Crystals that contain manganese compared by net spin moment per atom and mean nearest-neighbour distance

Here we collect calculated values of the net spin moment per atom and mean nearest-neighbour distance for 16 crystals that contain manganese. Every value comes from PBE calculations run in VASP.

| crystal | structure | net moment per atom (μB) | mean nearest-neighbour distance (Å) |
|---|---|---|---|
| HfMnO3 | R3c | 0.0 | 2.06 |
| MnFeNi4Pt2 | Pmm2 | 1.2 | 2.54 |
| MnFe2Co2Ni | P4/mmm | 2.2 | 2.46 |
| MnFe2Co | C2/m | 2.1 | 2.45 |
| MnCoCuPd | Pmm2 | 1.4 | 2.54 |
| Mn2CdS4 | spinel | 1.1 | 2.47 |
| MnZnS2 | P-3m1 | 1.2 | 2.57 |
| Ta2Mn2O7 | Fd-3m | 0.9 | 2.05 |
| MnTl2CoCl6 | P-3m1 | 0.8 | 2.65 |
| MnCoNiPb | F-43m | 1.3 | 2.67 |
| Mn2Zn2N | Cmmm | 0.0 | 2.15 |
| MnFeO2 | I4_1/amd | 2.1 | 2.16 |
| Mn3Cu3Sn2 | Amm2 | 1.1 | 2.64 |
| Y4Ti2MnCuO12 | P-1 | 0.2 | 2.02 |
| Mn3Al6NiCu2 | P2/m | 0.5 | 2.56 |
| Ti2MnRu | P4/mmm | 0.1 | 2.61 |

Sorting the crystals by net spin moment per atom does not bring any clear order to the mean nearest-neighbour distance. The mean net spin moment per atom is 1.9 μB among the 4 crystals that contain iron and 0.7 μB among those that do not.